## Data set: mean nearest-neighbour distance and Poisson's ratio of crystals that contain silicon

What follows is a table of mean nearest-neighbour distance and Poisson's ratio for 18 crystals that contain silicon, computed with VASP 6.6.1 at the r2SCAN level.

```
crystal            mean nearest-neighbour distance (Å)  Poisson's ratio
Mg4HfSiO8 (F-43m)                                 1.87           0.2992
MgSiAs2 (I-42d)                                   2.42           0.2888
CaSi2 (P4_332)                                    2.61           0.3328
RhSi (P2_13)                                      2.48           0.3287
Nb6SiPb (Pm-3)                                    2.63           0.3404
NbSi2 (I4/mmm)                                    2.69           0.1876
Si2Ge (P3m1)                                      2.38           0.2038
Rh3Si2Se2 (R-3m)                                  2.44           0.2893
SiSn (I2_12_12_1)                                 2.50           0.2326
BaSi2 (P4_132)                                    2.76           0.2238
CoSi (P2_13)                                      2.29           0.2718
WSi2 (P6_222)                                     2.56           0.2180
Cd2Si2SbAs3 (C2)                                  2.46           0.2849
SiGe (P3m1)                                       2.39           0.2040
SiO2 (rutile)                                     1.76           0.2066
SiGe (R-3m)                                       2.40           0.2020
Si3Ge (P-4m2)                                     2.37           0.2126
NiSi (P4/mmm)                                     2.45           0.4330
```

The Poisson's ratios do not follow the mean nearest-neighbour distances in any clear way across this set.